## Computed maximum atomic spin moment and formation energy across crystals of space group R-3m

Calculations with PBE in SIESTA provided the maximum atomic spin moment and formation energy of 15 crystals of space group R-3m, which are summarized in the table below. The mean atomic mass listed in the table is not a calculated result. It follows directly from the chemical formula.

```
crystal     mean atomic mass (u)  max. spin moment of an atom (μB)  formation energy (eV/atom)
Mn2Fe4HgGe                    76                               2.2                      0.1672
CoRu                          80                               1.2                      0.2071
TiNbAl2Co4                    54                               0.9                     -0.5204
Mn2Ni4HgGe                    77                               3.5                     -0.1784
Sc3InFe2S8                    44                               3.3                     -1.2504
CoMo3                         87                               1.4                      0.2128
Zn2Cr3AlS8                    41                               3.0                     -0.9105
Fe5Ni3Pt2                     85                               3.0                      0.0029
Fe4Ni                         56                               2.6                      0.0781
ScIn3Fe2S8                    54                               3.3                     -0.7536
MnCdSe2                       81                               4.5                     -0.4627
In2Fe3                        79                               2.3                      0.1806
Zr2Co3Ni                      70                               0.5                     -0.3424
MgCoO2                        29                               2.6                     -1.7850
Cr3GeN                        49                               1.4                     -0.2759
```

There is a general tendency for the mean atomic mass to be higher in crystals whose formation energy is higher. Not every pair follows the rule. For Fe4Ni the formation energy is 0.0781 eV/atom and for MnCdSe2 it is -0.4627 eV/atom, yet the mean atomic mass of Fe4Ni (56 u) is lower than that of MnCdSe2 (81 u). A further exception appears for In2Fe3 and Fe5Ni3Pt2. Here In2Fe3 has a higher formation energy, 0.1806 eV/atom compared with 0.0029 eV/atom, but a mean atomic mass that is lower, 79 u compared with 85 u. If the table is split into the 3 crystals that contain sulfur and the remainder, the mean formation energy is -0.9715 eV/atom in the first group and -0.2263 eV/atom in the second.